**Calculated density of states near the Fermi level and Fermi velocity of crystals that contain tungsten**

For 11 crystals that contain tungsten we compute the density of states near the Fermi level and Fermi velocity with PBE in CP2K. The table gives the values. A relaxation with LDA precedes these calculations and fixes the structures. We compute the mean atomic mass from the formula rather than from the simulations.

```
crystal  structure  DOS within 0.2 eV of the Fermi level (states/eV per atom)  mean atomic mass (u)  mean Fermi velocity (×10⁵ m/s)
NbWMo         Fmm2                                                       0.47                   124                            8.25
NbW           Cmmm                                                       0.57                   138                            8.19
WMo2     CdI2 type                                                       0.55                   125                            7.82
NbWB2         Amm2                                                       0.36                    75                            6.07
WMoN2         Pmm2                                                       0.50                    77                            5.53
MnW3          R-3m                                                       0.77                   152                            4.64
WAs         I4_1md                                                       0.61                   129                            4.22
VWN2          Pmm2                                                       0.45                    66                            4.07
RuWN2         P3m1                                                       0.55                    78                            3.84
TiTaW2        Cmm2                                                       1.09                   149                            3.76
ZrWSiN         R3m                                                       0.59                    79                            3.64
```

Sorting by density of states near the Fermi level, we find that the mean atomic mass mostly rises along with it. A comparison of RuWN2 and NbWMo runs against this tendency. RuWN2 has the higher density of states near the Fermi level of the two (0.55 states/eV per atom against 0.47 states/eV per atom), while its mean atomic mass (78 u) is lower than that of NbWMo (124 u). Averaging over the 3 crystals that contain niobium, we obtain a density of states near the Fermi level of 0.47 states/eV per atom. The remaining crystals average 0.64 states/eV per atom.